## Crystals of space group P4/mmm, formation energy, Poisson's ratio and transverse speed of sound from calculation

For 9 crystals of space group P4/mmm, formation energy, Poisson's ratio and transverse speed of sound were computed at the PET-MAD-S 1.6 level using UPET 0.3.1 and are summarized in the table.

```json
[
  {"crystal": "LuYN2", "formation energy (eV/atom)": -2.0544, "Poisson's ratio": 0.16, "transverse speed of sound (km/s)": 3.96},
  {"crystal": "Cs2AgAsCl6", "formation energy (eV/atom)": -1.3905, "Poisson's ratio": 0.28, "transverse speed of sound (km/s)": 1.90},
  {"crystal": "VAu3", "formation energy (eV/atom)": -0.0070, "Poisson's ratio": 0.39, "transverse speed of sound (km/s)": 1.44},
  {"crystal": "LaYSb2", "formation energy (eV/atom)": -1.4262, "Poisson's ratio": 0.27, "transverse speed of sound (km/s)": 2.28},
  {"crystal": "GaCuTe2", "formation energy (eV/atom)": -0.0756, "Poisson's ratio": 0.30, "transverse speed of sound (km/s)": 1.99},
  {"crystal": "Sc2CN", "formation energy (eV/atom)": -1.2512, "Poisson's ratio": 0.21, "transverse speed of sound (km/s)": 5.48},
  {"crystal": "NaSc2AgSe4", "formation energy (eV/atom)": -1.4059, "Poisson's ratio": 0.27, "transverse speed of sound (km/s)": 2.94},
  {"crystal": "Y2Sc5AlN8", "formation energy (eV/atom)": -1.9498, "Poisson's ratio": 0.19, "transverse speed of sound (km/s)": 5.53},
  {"crystal": "LaSc2S4Br", "formation energy (eV/atom)": -2.1626, "Poisson's ratio": 0.37, "transverse speed of sound (km/s)": 2.24}
]
```

A higher Poisson's ratio is mostly accompanied by a lower transverse speed of sound. Compared with Cs2AgAsCl6, LaSc2S4Br has a higher Poisson's ratio (0.37 against 0.28), while its transverse speed of sound is higher (2.24 km/s against 1.90 km/s). Among the listed crystals, Poisson's ratio is highest for VAu3 (0.39) and lowest for LuYN2 (0.16).